## Calculated bulk modulus, formation energy and Young's modulus for crystals that contain phosphorus

Below are bulk modulus, formation energy and Young's modulus for 11 crystals that contain phosphorus. They come from calculations with MACE-MPA-0, carried out in MACE.

```
crystal             structure  bulk modulus (GPa)  formation energy (eV/atom)  Young's modulus (GPa)
B4P3N                   Pm-3m               170.7                      0.8636                  270.9
HfCo3P2                P6/mmm               229.7                     -0.7377                  270.1
Co2P             antifluorite               207.6                     -0.5578                  259.8
Ga6P5N                   P31m                74.7                     -0.3644                  104.2
LaNiBP                 P4/nmm                99.7                     -0.7381                  101.2
Lu2BiP                   R-3m                70.5                     -1.1433                   96.7
Ga6AsP5                    Cm                74.6                     -0.2779                   90.9
LiMgP                    Pnma                57.3                     -0.6819                   83.4
Sr4Pd8BiSbAs4P2          I4mm                69.0                     -0.7397                   58.1
In3AgP2Se2              P-4m2                50.7                     -0.3235                   46.8
Na4Mg4SbP3                 Cm                26.5                     -0.4122                   35.3
```

B4P3N has the highest Young's modulus here, at 270.9 GPa, and Na4Mg4SbP3 the lowest, at 35.3 GPa. Crystals with a higher bulk modulus tend to have a higher Young's modulus as well, though not in every case. Compare HfCo3P2 and B4P3N: bulk modulus 229.7 GPa and 170.7 GPa, Young's modulus 270.1 GPa and 270.9 GPa. Here the crystal with the higher bulk modulus has the lower Young's modulus, against the trend.

These results say nothing about whether every one of these crystals can actually be made, and some are known only from calculations.